**Crystals that contain silicon and their volume per atom and maximum atomic spin moment**

The table below gives the volume per atom and maximum atomic spin moment of 7 crystals that contain silicon. All values come from r2SCAN calculations carried out in VASP.

```
crystal             volume per atom (Å³)  max. spin moment of an atom (μB)
MnAg2Si (Heusler)                  16.10                              4.14
V2NiPt5Si8 (Pm)                    14.52                              1.52
Hf2CoNi3Si4 (C222)                 13.30                              0.98
Co6Ni2SiGe3 (Pm)                   11.18                              1.26
Mn3Si (Fm-3m)                      10.81                              1.70
MnSiN2 (Pna2_1)                    10.71                              4.26
VSiO4 (I4_1md)                      8.76                              1.03
```

Among these crystals, MnSiN2 has the largest maximum atomic spin moment, 4.26 μB, and Hf2CoNi3Si4 the smallest, 0.98 μB. Knowing the volume per atom of a crystal in this table tells little about its maximum atomic spin moment. For Mn3Si the volume per atom is 10.81 Å³, for MnSiN2 it is 10.71 Å³, almost the same. The maximum atomic spin moment, in contrast, differs clearly: 1.70 μB and 4.26 μB.